For 9 crystals that contain carbon I computed the densities of states near the Fermi level with revPBE. The calculations were carried out in ABINIT, and the table summarizes the results. For the geometries, I used structures relaxed beforehand with a different method, r2SCAN. The mean atomic mass follows from the formula and does not depend on the calculations.

| crystal | DOS within 0.2 eV of the Fermi level (states/eV per atom) | mean atomic mass (u) |
|---|---|---|
| SiC (NiAs type) | 0.102 | 20 |
| SiC (rock salt) | 0.133 | 20 |
| Si4GeC3 (P-4m2) | 0.177 | 28 |
| TiMoCN (R3m) | 0.394 | 42 |
| Si2Ge2SnC (Cm) | 0.140 | 55 |
| WSiC2 (P6_3mc) | 0.351 | 59 |
| TiWCN (R3m) | 0.339 | 64 |
| Hf3Ta3C4 (P3m1) | 0.467 | 113 |
| GePb4C3 (P-4m2) | 0.188 | 117 |

On the whole, the mean atomic mass rises with the density of states near the Fermi level: where the density of states near the Fermi level is higher, the mean atomic mass is mostly higher too. This does not hold for TiMoCN and GePb4C3. Although TiMoCN has the higher density of states near the Fermi level (0.394 states/eV per atom against 0.188 states/eV per atom), its mean atomic mass (42 u) is lower than that of GePb4C3 (117 u).

Of the crystals in the table, 5 contain silicon. Their density of states near the Fermi level averages 0.181 states/eV per atom, against 0.347 states/eV per atom for all others. The calculated density of states near the Fermi level is lowest for SiC (NiAs type), with 0.102 states/eV per atom, and highest for Hf3Ta3C4, with 0.467 states/eV per atom.